For 10 crystals of space group P-62m that contain magnesium, the density, Young's modulus, lattice parameter a and bulk modulus were computed with PET-OMat-S, using UPET 0.3.1. The results are given in the table.

| crystal | density (g/cm³) | Young's modulus (GPa) | a (Å) | bulk modulus (GPa) |
|---|---|---|---|---|
| LaMgTl | 7.04 | 71 | 7.863 | 44.6 |
| LaMgGa | 5.02 | 76 | 7.593 | 48.0 |
| YMgPt | 7.96 | 77 | 7.431 | 82.6 |
| MgAgP | 5.09 | 52 | 6.828 | 79.3 |
| LiMgP | 2.17 | 104 | 6.535 | 59.3 |
| MgCuP | 4.43 | 124 | 6.357 | 94.9 |
| Mg10InPb | 3.32 | 31 | 5.552 | 34.0 |
| LiMg10Pb | 2.74 | 39 | 5.531 | 31.6 |
| Mg10ZnPb | 3.16 | 32 | 5.469 | 34.2 |
| LiMg2 | 1.43 | 36 | 5.454 | 27.8 |

Looking at the lattice parameter a column, the largest value is 7.863 Å for LaMgTl and the smallest is 5.454 Å for LiMg2. Crystals with a larger lattice parameter a mostly have a higher density as well, though this is a tendency and not a strict rule. Compare LiMgP with Mg10InPb. Although LiMgP has the larger lattice parameter a (6.535 Å versus 5.552 Å), its density of 2.17 g/cm³ is lower than the 3.32 g/cm³ of Mg10InPb. The 3 crystals that contain lead have a mean lattice parameter a of 5.517 Å, compared with 6.866 Å for the others.